This table gives calculated Debye temperature, volume per atom, longitudinal speed of sound and bulk modulus for 18 crystals of three elements. The calculations used SevenNet-l3i5 and were run in SevenNet.

```
crystal                    elastic Debye temperature (K)  volume per atom (Å³)  longitudinal speed of sound (km/s)  bulk modulus (GPa)
TaSbO5 (P1)                                          463                  14.1                                6.51               175.4
NbAlO4 (I4_1/a)                                      436                  10.0                                7.18               209.6
Ta2CdO6 (P4_2/mnm)                                   416                  12.8                                5.81               184.4
W3Si4Ge2 (Fmm2)                                      416                  14.3                                5.77               221.0
RbNiF3 (cubic perovskite)                            410                  14.1                                5.42                82.4
MnCdO2 (R-3m)                                        374                  12.5                                5.19               118.6
FeCo2Pt (P2/m)                                       363                  12.6                                5.15               217.6
V6FePt (Pm-3)                                        357                  13.1                                5.74               216.3
Zr2N2O (I4/mmm)                                      356                  18.3                                6.70               142.1
ZrNiSi2 (Pmn2_1)                                     353                  14.6                                5.62               132.8
CdNi2Si (P6_3/mmc)                                   350                  14.0                                4.84               113.9
MnBeSe2 (P-4m2)                                      291                  21.7                                4.94                70.2
FeNiPt2 (P-6m2)                                      284                  13.6                                4.96               296.3
CrFeTe2 (Pmma)                                       258                  20.4                                3.59                50.5
Ga3In2As5 (C2)                                       254                  26.0                                4.15                53.5
LuTaO4 (Pmn2_1)                                      244                  21.3                                4.98               106.2
HfNbNi2 (P4/mmm)                                     222                  15.5                                4.48               172.1
HfGa6W (C2/m)                                        190                  16.2                                3.73               112.2
```

Ga3In2As5 has the largest volume per atom in the table, at 26.0 Å³. NbAlO4 has the smallest volume per atom, at 10.0 Å³. Crystals with a larger volume per atom tend to have a lower bulk modulus. W3Si4Ge2 and MnCdO2 go against this. W3Si4Ge2 has the larger volume per atom (14.3 Å³ against 12.5 Å³), yet its bulk modulus is higher (221.0 GPa against 118.6 GPa). The volume per atom of MnCdO2 (12.5 Å³) is close to that of FeCo2Pt (12.6 Å³). Their bulk modulus, however, differs clearly, at 118.6 GPa against 217.6 GPa.